### Minimum direct gap and density for crystals of space group I-42m: calculated values

The following table holds calculated values of the minimum direct gap and density for 12 crystals of space group I-42m. The calculations were done with HSE06 in VASP.

| crystal | minimum direct gap (eV) | density (g/cm³) |
|---|---|---|
| LiAlCd2Te4 | 2.4 | 4.89 |
| Mg2GaAuS4 | 2.6 | 4.21 |
| Mg2AlCuSe4 | 2.7 | 3.94 |
| InCd2CuSe4 | 1.1 | 5.55 |
| CdAg2SnTe4 | 0.6 | 5.83 |
| NbCu3Te4 | 0.9 | 6.02 |
| GaInCu2S4 | 1.5 | 4.50 |
| Mg2AlCuTe4 | 2.5 | 4.41 |
| InCd2AuSe4 | 0.6 | 6.25 |
| Mg2AlCuS4 | 3.5 | 2.70 |
| CdAg2GeTe4 | 0.6 | 5.84 |
| GaInAg2S4 | 1.6 | 4.74 |

A tendency can be seen for the minimum direct gap to be smaller where the density is higher. Against this tendency, LiAlCd2Te4 has a higher density than GaInCu2S4 (4.89 g/cm³ against 4.50 g/cm³) and still a larger minimum direct gap (2.4 eV against 1.5 eV). Averaged over the 4 crystals that contain magnesium, the density comes to 3.81 g/cm³. The other crystals give a mean of 5.45 g/cm³. Calculations of this kind do not show whether all of these crystals can be made, and some of them exist only on paper.